### Calculated elastic constant C33 and elastic constant C12 of crystals of space group R-3m

The following table summarises the elastic constant C33 and elastic constant C12 of 9 crystals of space group R-3m, each calculated with SevenNet-0 as implemented in SevenNet.

```
crystal      C33 (GPa)  C12 (GPa)
Mg8As4Br3Cl      76.17         43
HgSbSe2          62.03         44
CuMo3           331.66        278
ScCuSe2         188.02         28
YGa4N5          390.80        180
Mn5Al2          247.26         82
Fe2Co3Pd3       286.53        169
Ni3Ir           432.58        212
ScZrC2          333.78        126
```

Looking down the table, one sees that the elastic constant C12 mostly follows the elastic constant C33: crystals with a higher elastic constant C33 usually have a higher elastic constant C12. A comparison of ScCuSe2 with HgSbSe2 runs against this tendency: ScCuSe2 has a higher elastic constant C33 (188.02 GPa against 62.03 GPa), and yet its elastic constant C12, 28 GPa, is lower than the 44 GPa of HgSbSe2. Here, too, the tendency does not hold for YGa4N5 compared with CuMo3. With 390.80 GPa, YGa4N5 has the higher elastic constant C33 of the two (against 331.66 GPa for CuMo3), but its elastic constant C12, 180 GPa, is lower than that of CuMo3, 278 GPa.